Crystals that contain oxygen and their calculated band gap, volume per atom and density

The table below gives the band gap, volume per atom and density of 10 crystals that contain oxygen, as calculated with PBE in CP2K.

| crystal | band gap (eV) | volume per atom (Å³) | density (g/cm³) |
|---|---|---|---|
| Ba2NbSnO6 (P4/mmm) | 0.00 | 15.3 | 6.3 |
| YAuO2 (P3m1) | 0.00 | 16.8 | 7.9 |
| Sr2ZrSnO6 (P4/m) | 2.76 | 14.2 | 5.6 |
| Y2TeO2 (I4/mmm) | 1.08 | 19.5 | 5.8 |
| Ga2CO (R-3m) | 0.00 | 10.7 | 6.5 |
| TaO2 (rutile) | 0.00 | 11.8 | 10.0 |
| HfO2 (P6_222) | 4.63 | 24.5 | 4.8 |
| ZrHfSiO6 (P2) | 4.76 | 21.0 | 3.5 |
| Sr2ZrSnO6 (Fm-3m) | 3.75 | 14.4 | 5.6 |
| W2SeS6O3 (Cmmm) | 0.00 | 22.2 | 4.3 |

The density generally decreases as the band gap increases. Where the band gap is larger, the density is for the most part lower. An exception is found in Y2TeO2 and W2SeS6O3. The band gap of Y2TeO2 is larger (1.08 eV against 0.00 eV), but its density, at 5.8 g/cm³, is higher than that of W2SeS6O3, at 4.3 g/cm³. Taking separately the 3 crystals that contain zirconium, one obtains a mean band gap of 3.76 eV. The remaining crystals give 0.82 eV.